### Defect formation energy and gap between filled and empty levels of point defects in crystals that contain magnesium

The defect formation energy and gap between filled and empty levels shown for these 6 point defects in crystals that contain magnesium are calculated values, obtained with PBE in CP2K 2026.2.

| crystal | crystal structure | defect | defect formation energy (eV) | gap between filled and empty levels (eV) |
|---|---|---|---|---|
| MgZnO2 | R-3m | Mg-on-Zn antisite, cell of 32 atoms | -2.9 | 2.23 |
| MgAlInO4 | R3m | Cu interstitial, cell of 29 atoms | 4.4 | 0.00 |
| YMgAuPb | I-4m2 | Au-on-Pb antisite, −1% biaxial strain in the (001) plane, cell of 32 atoms | -1.4 | 0.00 |
| MgPbC2N4 | C2/m | Mg vacancy, cell of 31 atoms | 5.3 | 0.00 |
| MgMnF4 | Cmmm | Mg-on-Mn antisite, cell of 24 atoms | -2.9 | 2.64 |
| MgHgS2 | R3m | Mg-on-Hg antisite, cell of 28 atoms | -2.5 | 0.92 |

Crystals with a higher defect formation energy tend to have a smaller gap between filled and empty levels.

The defects are neutral, and their energies refer to atoms exchanged with the pure elements.